## Crystals of two elements, Fermi velocity and density of states near the Fermi level

Here are 11 crystals of two elements. Their Fermi velocity and density of states near the Fermi level were calculated with r2SCAN+SOC in the unnamed plane-wave code. The crystal structures used here were relaxed with r2SCAN first.

```
crystal	mean Fermi velocity (×10⁵ m/s)	DOS within 0.2 eV of the Fermi level (states/eV per atom)
MoB2 (P6/mmm)	6.67	0.48
Ca2N (R-3m)	5.29	0.26
RuMo (WC type)	5.25	0.84
ThPb (R-3m)	4.89	0.68
VIr3 (Cu3Au type)	4.81	0.51
ThCd2 (P6/mmm)	4.73	0.76
PaC2 (I4/mmm)	3.90	0.76
ZrS (NiAs type)	3.80	0.39
Ta2Br (C2/m)	3.60	0.76
ThAu (Cmcm)	3.21	1.00
TiPt3 (Cu3Au type)	2.67	0.35
```

MoB2 tops the table in Fermi velocity with 6.67 ×10⁵ m/s, while TiPt3 sits at the bottom with 2.67 ×10⁵ m/s. Sorting by the density of states near the Fermi level does not sort the Fermi velocity in any clear way.